The following table holds results for 13 crystals that contain tellurium, namely their net spin moment per atom and Fermi velocity. These were computed with PBE in GPAW. No calculation is involved in the mean atomic mass, which is obtained from the formula.

| crystal | structure | mean atomic mass (u) | net moment per atom (μB) | mean Fermi velocity (×10⁵ m/s) |
|---|---|---|---|---|
| CrTe | rock salt | 89.8 | 2.00 | 6.94 |
| MnTe | rock salt | 91.3 | 2.27 | 5.25 |
| CrGeTe2 | P-3m1 | 95.0 | 1.00 | 4.89 |
| MnCuTe2 | P-3m1 | 93.4 | 1.00 | 4.87 |
| MnNiTe2 | P-3m1 | 92.2 | 0.83 | 4.48 |
| MnCoTe | half-Heusler | 80.5 | 1.33 | 4.31 |
| Mn2TeS | R-3m | 67.4 | 2.10 | 4.07 |
| RbMnTe2 | I-4m2 | 98.9 | 1.00 | 3.71 |
| MnCrTe2 | P-3m1 | 90.5 | 1.89 | 3.63 |
| ZnCoTe2 | P3m1 | 94.9 | 0.52 | 3.00 |
| VTe2 | CdI2 type | 102.0 | 0.30 | 2.69 |
| Fe2TeS | P-6m2 | 67.8 | 1.13 | 2.46 |
| Mn2TeSe | R3m | 79.1 | 2.47 | 1.68 |

The net spin moment per atom ranges from 0.30 μB for VTe2 to 2.47 μB for Mn2TeSe. The net spin moment per atom mostly runs against the mean atomic mass, so that a higher mean atomic mass tends to come with a smaller net spin moment per atom. One exception is MnTe compared with Fe2TeS: its mean atomic mass is higher, 91.3 u against 67.8 u, but its net spin moment per atom of 2.27 μB is larger than the 1.13 μB of Fe2TeS.